## The minimum direct gap, electronic permittivity, Young's modulus and static permittivity of crystals of space group Cm that contain phosphorus

Calculations with PBEsol in VASP give the minimum direct gap, electronic permittivity, Young's modulus and static permittivity of the 14 crystals of space group Cm that contain phosphorus listed in the table below.

| crystal | minimum direct gap (eV) | electronic relative permittivity | Young's modulus (GPa) | static relative permittivity |
|---|---|---|---|---|
| CsPTeH2O3 | 2.671 | 3.3 | 28 | 6 |
| RbPTeH2O3 | 2.873 | 3.3 | 32 | 7 |
| KPH2SeO3 | 3.927 | 3.0 | 36 | 7 |
| KPTeH2O3 | 3.009 | 3.3 | 33 | 7 |
| NaPTeH2O3 | 2.868 | 3.5 | 30 | 8 |
| Al4AsP3 | 1.577 | 8.6 | 113 | 11 |
| Al4GaAsP4 | 1.721 | 9.0 | 116 | 11 |
| Al4As3P | 1.693 | 9.2 | 101 | 11 |
| Al6As5P | 1.568 | 9.3 | 103 | 11 |
| Al2InAsP2 | 1.587 | 9.6 | 99 | 12 |
| Al2GaAs2P | 1.491 | 10.1 | 108 | 12 |
| Al2GaIn2P5 | 1.608 | 9.8 | 104 | 12 |
| AlGaInP3 | 1.591 | 9.9 | 108 | 12 |
| AlGa2AsP2 | 1.572 | 10.5 | 119 | 13 |

- As a broad tendency, the crystals with the higher Young's modulus are also those with the higher static permittivity, but the tendency admits exceptions.
- Al4AsP3 is an exception: its Young's modulus is higher than that of Al2InAsP2 (113 GPa against 99 GPa), yet its static permittivity is lower, 11 against 12.
- The Young's modulus spans a range from 28 GPa for CsPTeH2O3 up to 119 GPa for AlGa2AsP2.